### Crystals that contain copper compared by density of states near the Fermi level, net spin moment per atom and degree of spin polarisation near the Fermi level

We calculated the density of states near the Fermi level, net spin moment per atom and degree of spin polarisation near the Fermi level of 7 crystals that contain copper with PBEsol, running the calculations in FLEUR MaX-R8.1. The table gathers the results. The geometry of each crystal comes from an earlier relaxation with PBE, a separate method.

```json
[
  {"crystal": "Co5Cu (P-6m2)", "DOS within 0.2 eV of the Fermi level (states/eV per atom)": 0.9, "net moment per atom (μB)": 1.334, "degree of spin polarisation (%)": 62},
  {"crystal": "Co2Cu (C2/m)", "DOS within 0.2 eV of the Fermi level (states/eV per atom)": 0.9, "net moment per atom (μB)": 1.067, "degree of spin polarisation (%)": 62},
  {"crystal": "Co3Ni3Cu2 (R-3m)", "DOS within 0.2 eV of the Fermi level (states/eV per atom)": 1.4, "net moment per atom (μB)": 0.844, "degree of spin polarisation (%)": 76},
  {"crystal": "MnNi4Cu3 (I4/mmm)", "DOS within 0.2 eV of the Fermi level (states/eV per atom)": 1.0, "net moment per atom (μB)": 0.584, "degree of spin polarisation (%)": 23},
  {"crystal": "AlNiCuRu (F-43m)", "DOS within 0.2 eV of the Fermi level (states/eV per atom)": 1.2, "net moment per atom (μB)": 0.237, "degree of spin polarisation (%)": 58},
  {"crystal": "Ni5Cu3 (I4/mmm)", "DOS within 0.2 eV of the Fermi level (states/eV per atom)": 1.3, "net moment per atom (μB)": 0.234, "degree of spin polarisation (%)": 54},
  {"crystal": "Al3Co2Cu (C2/m)", "DOS within 0.2 eV of the Fermi level (states/eV per atom)": 0.6, "net moment per atom (μB)": 0.174, "degree of spin polarisation (%)": 29}
]
```

Of all the crystals listed, Co3Ni3Cu2 has the highest degree of spin polarisation near the Fermi level and MnNi4Cu3 the lowest degree of spin polarisation near the Fermi level, with 76 % and 23 %. In this table, degree of spin polarisation near the Fermi level and net spin moment per atom tend to move in the same direction, with a higher degree of spin polarisation near the Fermi level in most cases pairing with a larger net spin moment per atom. Not every pair follows this rule. Ni5Cu3 has a higher degree of spin polarisation near the Fermi level than MnNi4Cu3 (54 % against 23 %), yet its net spin moment per atom is smaller: 0.234 μB against 0.584 μB.